### A comparison of minimum direct gaps across crystals of space group R3m

For 14 crystals of space group R3m, the minimum direct gaps were calculated with PBE, using PySCF, and the results are collected in the following table. Relaxation of the crystal structures was carried out in advance with PBEsol. Of the quantities listed, only the mean atomic mass is independent of the calculations, since it is fixed by the formula.

```
crystal	minimum direct gap (eV)	mean atomic mass (u)
GeSe	0.32	75.8
CuAgBr2	0.43	82.8
AlIn4AsP4	0.58	68.5
AlInAs2	0.60	72.9
Cd5Se4S	0.62	91.0
HgPb3Te3Se	0.66	160.5
CdZnS2	1.37	60.5
ZrSnS3	1.41	61.2
B2SbAs	1.46	54.6
Zn2SeS	1.55	60.4
BaSrTi2O6	2.10	41.7
ZrTiPb2O6	2.77	64.9
KNbO3	3.03	36.0
BaSrZr2O6	3.31	50.3
```

The table shows a broad inverse tendency: where the minimum direct gap is larger, the mean atomic mass is usually lower. HgPb3Te3Se departs from this tendency. Its minimum direct gap is larger than that of GeSe (0.66 eV against 0.32 eV), yet its mean atomic mass is higher (160.5 u against 75.8 u). The 4 crystals that contain oxygen have a mean minimum direct gap of 2.80 eV, compared with 0.90 eV for the remainder. At the extremes of the table are BaSrZr2O6, whose minimum direct gap of 3.31 eV is the largest minimum direct gap listed, and GeSe, whose minimum direct gap of 0.32 eV is the smallest minimum direct gap.